Calculated volume per atom, Fermi velocity, density of states near the Fermi level and density of crystals that contain ruthenium

The table lists the volume per atom, Fermi velocity, density of states near the Fermi level and density of 10 crystals that contain ruthenium, calculated with PBE in VASP.

```
crystal   structure  volume per atom (Å³)  mean Fermi velocity (×10⁵ m/s)  DOS within 0.2 eV of the Fermi level (states/eV per atom)  density (g/cm³)
RuMo          P-3m1                14.889                            4.33                                                       0.93            10.99
Co2IrRu      P4/mmm                12.408                            3.94                                                       1.27            13.76
RuSi         P4/nmm                13.409                            3.81                                                       0.50             8.00
TiCoRuW        P4mm                13.989                            3.33                                                       0.75            11.62
Co2IrRu        C2/m                12.624                            3.31                                                       1.45            13.52
MnRu2Si     Heusler                12.861                            2.94                                                       0.59             9.20
CoNiRu         P3m1                12.055                            2.86                                                       1.46            10.04
Co3Ru    Cu3Au type                11.428                            2.71                                                       1.58            10.09
ZrRuN2        P-3m1                11.162                            2.17                                                       0.71             8.19
CrRuCN          R3m                 9.718                            1.62                                                       0.83             7.65
```

Of the crystals in the table, RuMo has the largest volume per atom (14.889 Å³) and CrRuCN has the smallest volume per atom (9.718 Å³). On the whole, the Fermi velocity and the volume per atom rise together: where the Fermi velocity is higher, the volume per atom is mostly larger too. An exception can be seen in Co2IrRu (P4/mmm) and TiCoRuW. With a Fermi velocity of 3.94 ×10⁵ m/s against 3.33 ×10⁵ m/s, Co2IrRu (P4/mmm) has the higher Fermi velocity, and still its volume per atom is smaller: 12.408 Å³ against 13.989 Å³ for TiCoRuW.